**Table of density of states near the Fermi level, maximum atomic spin moment, mean nearest-neighbour distance and work function for a set of films with (001) faces**

Calculations with PBE in Quantum ESPRESSO have now been completed for 6 films with (001) faces, and the table presents the resulting density of states near the Fermi level, maximum atomic spin moment, mean nearest-neighbour distance and work function.

| crystal | crystal structure | film | DOS within 0.2 eV of the Fermi level (states/eV per atom) | max. spin moment of an atom (μB) | mean nearest-neighbour distance (Å) | work function (eV) |
|---|---|---|---|---|---|---|
| MnS(001) | rock salt | 10.2 Å | 0.39 | 4.15 | 2.5309 | 4.2 |
| CrTe(001) | rock salt | 8.6 Å | 0.37 | 3.79 | 2.8080 | 3.9 |
| VO2(001) | – | 7 Å, V at the surface | 0.45 | 0.74 | 1.8345 | 4.8 |
| Ti3Al2Cu(001) | P2/m | 6.8 Å | 1.34 | 0.14 | 2.6190 | 4.4 |
| Ni3Pd2(001) | Immm | 20.3 Å | 1.71 | 0.85 | 2.4997 | 4.6 |
| Co(001) | fcc | 15.8 Å | 1.18 | 1.91 | 2.4662 | 4.6 |

Among all entries, the density of states near the Fermi level is highest for Ni3Pd2(001), with 1.71 states/eV per atom, and lowest for CrTe(001), with 0.37 states/eV per atom. The table shows a tendency for the maximum atomic spin moment to decrease as the density of states near the Fermi level increases, though not without exceptions. This does not hold for MnS(001) and CrTe(001). The density of states near the Fermi level is 0.39 states/eV per atom for MnS(001) and 0.37 states/eV per atom for CrTe(001), while the maximum atomic spin moment is 4.15 μB and 3.79 μB, so the maximum atomic spin moment of MnS(001) is larger.